### Computed volume per atom and density for crystals that contain phosphorus

For 12 crystals that contain phosphorus, the volume per atom and density were calculated with PBE in VASP 6.6.1. The results are given in the following table.

| crystal | structure | volume per atom (Å³) | density (g/cm³) |
|---|---|---|---|
| In5As3P2 | R3m | 28.3 | 5.0 |
| AlGa2Sb2P | Imm2 | 26.7 | 4.6 |
| AlIn3As2P2 | Pm | 26.4 | 4.6 |
| AlGaIn4As2P4 | Cm | 25.4 | 4.5 |
| AlGaSbP | I2_12_12_1 | 25.2 | 4.1 |
| Al2In2AsP3 | Amm2 | 24.1 | 3.9 |
| Al3SbP2 | Cc | 23.6 | 3.1 |
| Al3InAsP3 | Pmm2 | 22.8 | 3.3 |
| Al2AsP | Pmc2_1 | 22.1 | 3.0 |
| Hf2Ge2PI | P4mm | 20.6 | 8.9 |
| Ga4SbP2N | P-4m2 | 20.2 | 4.9 |
| TaNbPC | P-6m2 | 16.5 | 8.0 |

The volume per atom and the density of these crystals do not appear to be related in any clear way. Density follows directly from two quantities: the mean atomic mass and the volume per atom, the former divided by the latter. With u and Å³ as units, the factor 1.6605 gives g/cm³. The volume per atom is nearly the same for Hf2Ge2PI and Ga4SbP2N (20.6 Å³ and 20.2 Å³), but their densities differ clearly, at 8.9 g/cm³ and 4.9 g/cm³.